**Crystals of the Cu3Au type that contain nickel, maximum atomic spin moment and density of states near the Fermi level**

For 6 crystals of the Cu3Au type that contain nickel, we calculated the maximum atomic spin moment and density of states near the Fermi level with WC, using FLEUR MaX-R8.1. The results are collected in the following table. The structures used here come from an earlier relaxation with PBEsol. Unlike the other columns, the mean atomic mass is simply worked out from the formula.

\begin{tabular}{lrrr}
\hline
crystal & max. spin moment of an atom (μB) & mean atomic mass (u) & DOS within 0.2 eV of the Fermi level (states/eV per atom) \\
\hline
Ni3Au & 0.54 & 93.3 & 1.66 \\
Ni3Pt & 0.69 & 92.8 & 1.62 \\
Ni3Pd & 0.73 & 70.6 & 1.61 \\
MnNi3 & 2.96 & 57.8 & 1.15 \\
GaNi3 & 0.28 & 61.5 & 0.90 \\
FeNi3 & 2.85 & 58.0 & 0.74 \\
\hline
\end{tabular}

The density of states near the Fermi level is highest for Ni3Au (1.66 states/eV per atom) and lowest for FeNi3 (0.74 states/eV per atom). In most cases, the crystal with the higher mean atomic mass also has the higher density of states near the Fermi level. This does not hold for GaNi3 and MnNi3. The mean atomic mass of GaNi3 is higher (61.5 u against 57.8 u), but its density of states near the Fermi level of 0.90 states/eV per atom is lower than the 1.15 states/eV per atom of MnNi3. MnNi3 has a mean atomic mass of 57.8 u and FeNi3 one of 58.0 u, nearly the same. The density of states near the Fermi level, however, comes out as 1.15 states/eV per atom for MnNi3 and 0.74 states/eV per atom for FeNi3.